**Mean nearest-neighbour distance and density of crystals that contain vanadium from calculation**

For 11 crystals that contain vanadium I calculated the mean nearest-neighbour distance and density with r2SCAN, running the calculations in VASP 6.6.1. The results are in the table that follows. The mean atomic mass is not a result of the calculations. It follows from the formula.

```
crystal    structure  mean nearest-neighbour distance (Å)  density (g/cm³)  mean atomic mass (u)
TaV3O10           P1                               1.7463             5.45                  35.3
TiVF6          Fm-3m                               1.9107             2.98                  26.6
TaVW2O8         Cmm2                               1.9556             9.16                  60.6
HfTa2VO8        C222                               1.9989             7.62                  59.9
RbV2BiO6       I-42m                               2.0703             7.08                  49.2
Ti5V2C2N5        R3m                               2.1002             5.47                  31.1
VWC2          P4/mmm                               2.1304            11.00                  64.7
TaVS5           Cmmm                               2.2475             2.94                  56.0
V2MoS6      P4_2/mnm                               2.2721             4.05                  43.4
HfV3Si8         Amm2                               2.4604             5.59                  46.3
V6InSn          Pm-3                               2.5357             7.41                  67.4
```

- A higher mean atomic mass usually goes with a higher density here.
- Compare TaVS5 with Ti5V2C2N5. Although TaVS5 has the higher mean atomic mass, 56.0 u against 31.1 u, its density of 2.94 g/cm³ is lower than that of Ti5V2C2N5, 5.47 g/cm³.
- Compared with Ti5V2C2N5, TaVS5 has the heavier atoms and still the lower density, because its volume per atom of 31.599 Å³ exceeds the 9.433 Å³ of Ti5V2C2N5.
- Of all the crystals here, VWC2 has the highest density (11.00 g/cm³), while TaVS5 has the lowest (2.94 g/cm³).